# A table of maximum atomic spin moment and mean nearest-neighbour distance for crystals of three elements

Below are calculated values of the maximum atomic spin moment and mean nearest-neighbour distance for 12 crystals of three elements, obtained with PBEsol in Quantum ESPRESSO. The mean atomic mass needs no calculation, as it follows from the formula alone.

```
crystal   structure  max. spin moment of an atom (μB)  mean nearest-neighbour distance (Å)  mean atomic mass (u)
Co2PdPt        Pmmm                              1.94                                2.615                   105
MnCoNi2        P3m1                              1.25                                2.405                    58
V3Al3As8         R3                              2.04                                2.445                    60
MnGaNi2     Heusler                              3.21                                2.473                    61
CrMoSi2        P2_1                              1.02                                2.377                    51
CrSb2O6       P-31m                              2.84                                2.050                    44
Co5Ni4Pd       P3m1                              1.85                                2.434                    64
CrAgO2         C2/m                              2.25                                2.005                    48
CaCuF4       I4/mcm                              0.71                                1.970                    30
MnSnO3          R-3                              4.03                                2.062                    44
SrFe2O3        Cmmm                              2.46                                2.015                    41
YCo3Ni2        Cmmm                              1.56                                2.439                    64
```

As a rule, though not in every case, the crystals with a higher mean atomic mass are also those with a larger mean nearest-neighbour distance. A counterexample is Co5Ni4Pd, whose mean atomic mass (64 u) is higher than that of V3Al3As8 (60 u) but whose mean nearest-neighbour distance (2.434 Å) is smaller than the value for V3Al3As8 (2.445 Å). Of all the crystals listed, Co2PdPt has the largest mean nearest-neighbour distance (2.615 Å) and CaCuF4 the smallest (1.970 Å).